# Calculated density of states near the Fermi level and maximum shift of a host atom for point defects in crystals that contain lanthanum

Below are the density of states near the Fermi level and maximum shift of a host atom for 7 point defects in crystals that contain lanthanum. All values are my own calculations, done with r2SCAN in VASP 6.6.1.

```
crystal	crystal structure	defect	DOS within 0.4 eV of the Fermi level (states/eV per atom)	max. shift of a host atom (Å)
LaTlHg2	Heusler	Tl-on-La antisite, cell of 32 atoms	0.425	0.1
La3In	Cu3Au type	La vacancy, cell of 31 atoms	1.176	0.3
LaRhSi3	I4mm	Rh-on-Si antisite (5-fold site), cell of 25 atoms	0.322	0.1
LaMgNi4	F-43m	Mg vacancy, cell of 23 atoms	0.839	0.4
La3InN	Pm-3m	La vacancy, cell of 39 atoms	0.528	0.2
LaSb	rock salt	Sb vacancy, cell of 31 atoms	0.294	0.1
LaPt5	P6/mmm	Pt interstitial, cell of 37 atoms	0.630	0.5
```

Sorting by density of states near the Fermi level roughly sorts by maximum shift of a host atom too, since higher densities of states near the Fermi level tend to come with larger maximum shifts of a host atom. One pair that does not fit is the La vacancy in La3In (density of states near the Fermi level 1.176 states/eV per atom, maximum shift of a host atom 0.3 Å) and the Pt interstitial in LaPt5 (density of states near the Fermi level 0.630 states/eV per atom, maximum shift of a host atom 0.5 Å). The density of states near the Fermi level of the La vacancy in La3In is higher, and still its maximum shift of a host atom is smaller.